The following densities of states near the Fermi level of 15 crystals of three elements come from calculations I ran in SIESTA with PBE. Before these calculations, I relaxed all structures with PBEsol. I did not calculate the mean atomic mass. It follows from the chemical formula.

```
crystal                DOS within 0.2 eV of the Fermi level (states/eV per atom)  mean atomic mass (u)
TiTaO4 (Cmmm)                                                               0.54                 48.80
ZrTiSi4 (F222)                                                              0.35                 41.91
CrCdSe2 (R3m)                                                               0.51                 80.59
NaAlSi (P4/nmm)                                                             0.14                 26.02
ZrNiSi4 (R-3m)                                                              0.27                 43.71
LaCo2P2 (I4/mmm)                                                            0.71                 63.74
GePb3C2 (P3m1)                                                              0.21                119.71
MnCoSb (half-Heusler)                                                       0.54                 78.54
Co3PtSi4 (R3)                                                               0.43                 60.53
NbAl2Co (P4/mmm)                                                            0.77                 51.45
MnFeGe (P6_3/mmc)                                                           0.72                 61.14
AlCo2Ru (Heusler)                                                           0.69                 61.48
Ta2VSi6 (C222)                                                              0.41                 64.59
Ga6CuIr (P-6m2)                                                             0.39                 84.26
CoCu3Pt3 (Imm2)                                                             1.13                119.26
```

In this set, knowing the mean atomic mass of a crystal tells little about its density of states near the Fermi level. Of all entries, CoCu3Pt3 shows the highest density of states near the Fermi level (1.13 states/eV per atom) and NaAlSi the lowest (0.14 states/eV per atom). With mean atomic mass values of 119.71 u and 119.26 u, GePb3C2 and CoCu3Pt3 are almost equal in this respect, yet their density of states near the Fermi level differs clearly: 0.21 states/eV per atom against 1.13 states/eV per atom. I find a mean density of states near the Fermi level of 0.71 states/eV per atom for the 6 crystals that contain cobalt and of 0.39 states/eV per atom for the remainder.